**Debye temperature, formation energy, Poisson's ratio and maximum zone-centre phonon frequency without LO shift in a set of crystals of space group Pm**

Calculations with PET-MAD-S 1.6, run in UPET, provide the Debye temperature, formation energy, Poisson's ratio and maximum zone-centre phonon frequency without LO shift of the 9 crystals of space group Pm listed below.

| crystal | elastic Debye temperature (K) | formation energy (eV/atom) | Poisson's ratio | max. phonon at Γ, no LO shift (cm⁻¹) |
|---|---|---|---|---|
| InCu3Ag2Sn2 | 188.3 | 0.1008 | 0.391 | 198 |
| GaIn2Sb2As | 220.5 | -0.2601 | 0.285 | 219 |
| In2AsP | 252.7 | -0.3752 | 0.306 | 313 |
| Al2GaIn5Sb2As6 | 252.8 | -0.3519 | 0.287 | 361 |
| Ga4SbAs2P | 321.6 | -0.3802 | 0.235 | 334 |
| HfNb3Si2Ge2 | 404.8 | -0.5716 | 0.285 | 459 |
| Zr3NbSi2Ge2 | 443.3 | -0.8088 | 0.242 | 349 |
| ZrHf2TiSi4 | 448.7 | -0.8611 | 0.226 | 418 |
| Al7GaP8 | 524.3 | -0.7040 | 0.253 | 435 |

The Debye temperature ranges from 188.3 K for InCu3Ag2Sn2 to 524.3 K for Al7GaP8. As a rule, those crystals whose formation energy is higher have a Debye temperature that is lower.

Not every crystal fits. Al2GaIn5Sb2As6 has a higher formation energy than In2AsP (-0.3519 eV/atom against -0.3752 eV/atom), but a higher Debye temperature (252.8 K against 252.7 K). A mean Debye temperature of 228.6 K is found for the 4 entries that contain indium, against 428.5 K for the rest of the table.